### Data set: crystals that contain mercury and their density and volume per atom

Below are 10 crystals that contain mercury. Their density and volume per atom were computed at the r2SCAN level with GPAW. The mean atomic masses require no calculation. They are taken from the formulas.

```
crystal      structure  density (g/cm³)  volume per atom (Å³)  mean atomic mass (u)
MgHgS2             R3m            4.910                  24.4                 72.25
CaHg         CsCl type            7.478                  26.7                120.33
HgF2          fluorite            9.210                  14.3                 79.53
LiGaHg2Te4         I-4            6.321                  32.5                123.53
HgSiSbAs    I2_12_12_1            6.483                  27.2                106.34
HgCdTe2         Pmc2_1            6.684                  35.3                142.05
Hg3P2            Pn-3m            8.756                  25.2                132.74
MgCd2HgSe4        Pmm2            5.606                  28.3                 95.70
HgSe            P3_221            8.499                  27.3                139.78
Cd3HgSeS3         P3m1            5.610                  26.4                 89.12
```

The volume per atom and the mean atomic mass go roughly hand in hand here. A larger volume per atom generally comes with a higher mean atomic mass. MgCd2HgSe4 and Hg3P2 run against this tendency. Although MgCd2HgSe4 has the larger volume per atom (28.3 Å³, compared with 25.2 Å³ for Hg3P2), its mean atomic mass of 95.70 u is lower than the 132.74 u of Hg3P2. Two crystals can match in the volume per atom and still differ in the mean atomic mass. For CaHg and Cd3HgSeS3 the volumes per atom are 26.7 Å³ and 26.4 Å³. The mean atomic masses are 120.33 u and 89.12 u. Of all the crystals, HgCdTe2 has the largest volume per atom, with 35.3 Å³. At the other end stands HgF2, with 14.3 Å³.